The table lists the maximum shift of a host atom, outward shift of the neighbours and defect formation energy of 12 point defects in crystals that contain selenium. All values were calculated with PBEsol in GPAW 26.7.0.

| crystal | crystal structure | defect | max. shift of a host atom (Å) | mean outward shift of neighbours (Å) | defect formation energy (eV) |
|---|---|---|---|---|---|
| FeSe2 | Pnnm | Se-on-Fe antisite, cell of 24 atoms | 0.23 | 0.2 | 5.06 |
| AgBiSe2 | R-3m | Ag-on-Bi antisite, cell of 28 atoms | 0.09 | -0.1 | 1.18 |
| Ga2CdSe4 | I-4 | Cd vacancy, cell of 34 atoms | 0.36 | -0.3 | 3.13 |
| ZrHfSe4 | I-4m2 | Hf-on-Zr antisite, cell of 30 atoms | 0.02 | 0.0 | 0.13 |
| Na2Li2TeSe | R3m | Te vacancy, cell of 23 atoms | 0.57 | -0.1 | 3.04 |
| Ga2BiSe4 | P4/nnc | Bi vacancy, cell of 27 atoms | 1.49 | -0.4 | 2.17 |
| Sn4Se3S5 | Cm | S vacancy (site 2 of 3), cell of 23 atoms | 0.61 | 0.1 | 1.57 |
| Cu3Se2 | P-42_1m | Cu-on-Se antisite, cell of 30 atoms | 0.21 | 0.0 | 1.70 |
| SrSe | I4/mmm | Se vacancy, +3% biaxial strain in the (001) plane, cell of 31 atoms | 0.03 | 0.0 | 0.45 |
| PdSeS | P2_12_12_1 | Se-on-S antisite, cell of 24 atoms | 0.07 | 0.0 | 0.10 |
| CuSe2 | Pa-3 | Se-on-Cu antisite, cell of 24 atoms | 0.14 | 0.1 | 0.89 |
| Zn2HgTe2Se | P3m1 | Te-on-Hg antisite, cell of 24 atoms | 0.71 | 0.1 | 2.12 |

The Se-on-Fe antisite in FeSe2 has the highest defect formation energy of the table, 5.06 eV. The Se-on-S antisite in PdSeS has the lowest, 0.10 eV. The maximum shift of a host atom and the defect formation energy tend to rise together. This holds for most, though not necessarily all, entries. Compare the Te-on-Hg antisite in Zn2HgTe2Se with the Se-on-Fe antisite in FeSe2. The Te-on-Hg antisite in Zn2HgTe2Se has the larger maximum shift of a host atom of the two, 0.71 Å against 0.23 Å. Its defect formation energy is still lower, 2.12 eV against 5.06 eV. This pair is an exception. The tendency also fails for the Bi vacancy in Ga2BiSe4 relative to the Cd vacancy in Ga2CdSe4. Here the Bi vacancy in Ga2BiSe4 is the crystal with the larger maximum shift of a host atom, 1.49 Å as opposed to 0.36 Å. Its defect formation energy, however, is lower than that of the Cd vacancy in Ga2CdSe4, with 2.17 eV as opposed to 3.13 eV. The defect energies assume neutral defects. Atoms added or removed are exchanged with the pure elements.